All values in the table below are results of calculations with r2SCAN in VASP. They give the Young's modulus, band gap, transverse speed of sound and elastic constant C44 of 6 crystals that contain beryllium.

```
crystal,Young's modulus (GPa),band gap (eV),transverse speed of sound (km/s),C44 (GPa)
BeSO4 (I-4),82,7.929,3.82,38.4
BeSe (wurtzite),135,3.715,3.63,46.7
BeSnSb2 (I-42d),85,0.279,2.51,41.7
Be2SiSnSb4 (I-4),94,0.232,2.74,46.2
BeNi (CsCl type),267,0.000,4.02,153.3
Be2Ge (antifluorite),159,0.000,4.07,86.9
```

A higher Young's modulus goes, as a rule, with a smaller band gap. A counterexample is provided by BeSe and BeSnSb2. The Young's modulus is 135 GPa for BeSe and 85 GPa for BeSnSb2, so that of BeSe is higher. The band gap is 3.715 eV for BeSe and 0.279 eV for BeSnSb2, so that of BeSe is larger.